Given below: outward shift of the neighbours and maximum shift of a host atom of 7 point defects in crystals that contain tellurium. All values were calculated with PBEsol, using the unnamed plane-wave code.

| crystal | crystal structure | defect | mean outward shift of neighbours (Å) | max. shift of a host atom (Å) |
|---|---|---|---|---|
| Zn4TeSe3 | R3m | Zn vacancy (site 4 of 4), cell of 31 atoms | -0.16 | 0.30 |
| GeSb2Te4 | R-3m | Te vacancy (next to 3 Ge and 3 Te), cell of 27 atoms | 0.00 | 0.15 |
| MgZnCd2TeS3 | Pm | Cd-on-Zn antisite, cell of 32 atoms | 0.16 | 0.18 |
| Ge3Sn3Te5S | P1 | Ge vacancy (next to 2 S and 4 Te), cell of 23 atoms | 0.06 | 0.35 |
| WTe2 | – | W-on-Te antisite, sheet, cell of 36 atoms | 0.24 | 0.27 |
| Zn3Cd2Te2S3 | R3m | S vacancy (site 2 of 3), cell of 29 atoms | -0.36 | 0.47 |
| ZnCdTe2 | P3m1 | Te vacancy (site 3 of 6), cell of 35 atoms | -0.43 | 0.72 |

Crystals with a larger maximum shift of a host atom mostly have a smaller outward shift of the neighbours. The W-on-Te antisite in WTe2 and the Te vacancy in GeSb2Te4 go against this. The W-on-Te antisite in WTe2 has the larger maximum shift of a host atom (0.27 Å against 0.15 Å), yet its outward shift of the neighbours is larger: 0.24 Å against 0.00 Å. The 3 crystals that contain cadmium have a mean maximum shift of a host atom of 0.46 Å, the others one of 0.27 Å.